# Calculated minimum direct gaps across crystals of space group P1

Below are calculated minimum direct gaps for 10 crystals of space group P1. The calculations used PBEsol and ran in SIESTA. Before these calculations, the structures had been relaxed with r2SCAN. No calculation went into the mean atomic mass. The formula determines it.

```
crystal	minimum direct gap (eV)	mean atomic mass (u)
Si3CO8	6.3	18.69
Si3GeO8	5.2	23.74
Si3SnO8	3.9	27.58
Zr3Si6Ge3N16	2.7	31.58
Si6Ge3Sn3N16	2.7	34.52
Hf3Si6Ge3N16	2.9	40.93
Al2Ga4As3P3	1.4	54.21
NaLiLa2Hf4O12	3.7	60.68
Zn2Sn2SbAsP2	0.2	78.35
Zn2HgTe3	0.3	119.02
```

Sort the crystals by minimum direct gap, and the mean atomic mass mostly falls as you go. The tendency does not hold for NaLiLa2Hf4O12 and Zr3Si6Ge3N16. With 3.7 eV against 2.7 eV, NaLiLa2Hf4O12 has the larger minimum direct gap, but with 60.68 u against 31.58 u, its mean atomic mass is higher.